### Computed density of states near the Fermi level and mean nearest-neighbour distance of crystals of space group P6_3/mmc

This table collects calculated values of density of states near the Fermi level and mean nearest-neighbour distance for 12 crystals of space group P6_3/mmc. The calculations used PBEsol as implemented in VASP.

| crystal | DOS within 0.2 eV of the Fermi level (states/eV per atom) | mean nearest-neighbour distance (Å) |
|---|---|---|
| Ti2GaC | 0.331 | 2.271 |
| TaInS2 | 0.361 | 2.543 |
| NiRe3 | 0.392 | 2.657 |
| CsAuO2 | 0.432 | 2.415 |
| Si2Ge | 0.450 | 2.622 |
| ScCrC2 | 0.454 | 1.859 |
| NaBi3 | 0.469 | 3.438 |
| In3Ni | 0.523 | 2.580 |
| Ru2P3 | 0.624 | 2.352 |
| CrN | 0.677 | 1.996 |
| Mo2AlN | 0.791 | 2.297 |
| La3In | 1.314 | 3.323 |

- The density of states near the Fermi level ranges from 0.331 states/eV per atom for Ti2GaC to 1.314 states/eV per atom for La3In.
- In these data, the density of states near the Fermi level and the mean nearest-neighbour distance appear unrelated.
- Similar densities of states near the Fermi level need not mean similar mean nearest-neighbour distances. For Si2Ge and ScCrC2 the density of states near the Fermi level is 0.450 states/eV per atom and 0.454 states/eV per atom, while the mean nearest-neighbour distance is 2.622 Å and 1.859 Å.